Using MACE 0.3.16 with MACE-MPA-0, elastic constant C11, elastic constant C33, bulk modulus and density were calculated for 9 crystals that contain calcium. The table gives the results.

| crystal | structure | C11 (GPa) | C33 (GPa) | bulk modulus (GPa) | density (g/cm³) |
|---|---|---|---|---|---|
| Ca3Zn2O5 | R-3m | 197.23 | 237.09 | 128 | 4.4 |
| Ca2TiRuO6 | P4/mmm | 260.49 | 294.30 | 176 | 4.5 |
| Ca3BAsO3 | P6_3/mmc | 131.07 | 114.96 | 59 | 3.1 |
| CaRu2AsP | I4mm | 213.33 | 122.55 | 95 | 6.7 |
| Ca3TiO5 | I4/mcm | 145.34 | 167.64 | 88 | 3.4 |
| CaLi2Si2O6 | R-3 | 121.34 | 41.44 | 36 | 2.3 |
| CaHfAl2O6 | P4/mmm | 326.89 | 362.68 | 190 | 6.1 |
| CaMgNb2P4 | P4/mmm | 204.44 | 248.72 | 90 | 4.3 |
| CaZn3O4 | P3m1 | 150.17 | 162.06 | 106 | 4.5 |

Between CaLi2Si2O6 (121.34 GPa) and CaHfAl2O6 (326.89 GPa) lies the whole spread of elastic constant C11 in this table. The bulk modulus mostly follows the elastic constant C11: the higher the one, the higher the other, with some exceptions. Not every pair fits. CaRu2AsP has 213.33 GPa for the elastic constant C11 and Ca3Zn2O5 has 197.23 GPa, but the bulk modulus of CaRu2AsP (95 GPa) is lower than that of Ca3Zn2O5 (128 GPa). Likewise for CaMgNb2P4 against CaZn3O4: the elastic constant C11 of CaMgNb2P4 is higher, 204.44 GPa against 150.17 GPa, yet its bulk modulus is lower, 90 GPa against 106 GPa.

Caution: being calculated does not mean a crystal can be made. Some in this list exist only on paper.